**A table of mean nearest-neighbour distance, band gap and work function for single layers**

The following table gives calculated values for the mean nearest-neighbour distance, band gap and work function of 11 single layers. The calculations were carried out in the unnamed plane-wave code with PBE.

```
crystal        mean nearest-neighbour distance (Å)  band gap (eV)  work function (eV)
ZrTiTeSe3                                    2.634            0.0                 5.1
Ti3SnS8                                      2.459            0.0                 6.2
Ga2Sb2Te3SeS2                                2.679            0.0                 5.0
Zn2CuI6                                      2.665            0.0                 5.6
Sb2Se2O                                      2.527            0.0                 4.6
ZnCu2O3                                      1.961            0.0                 4.7
TiCl3                                        2.427            0.0                 5.2
Ta4ReS10                                     2.447            0.0                 5.7
VS2                                          2.364            0.0                 5.9
TaMoSe4                                      2.568            0.0                 5.4
VMoS4                                        2.369            0.0                 6.0
```

The mean nearest-neighbour distance ranges from 1.961 Å for ZnCu2O3 to 2.679 Å for Ga2Sb2Te3SeS2. Knowing the work function of a crystal in this table does not allow a reliable guess at its mean nearest-neighbour distance.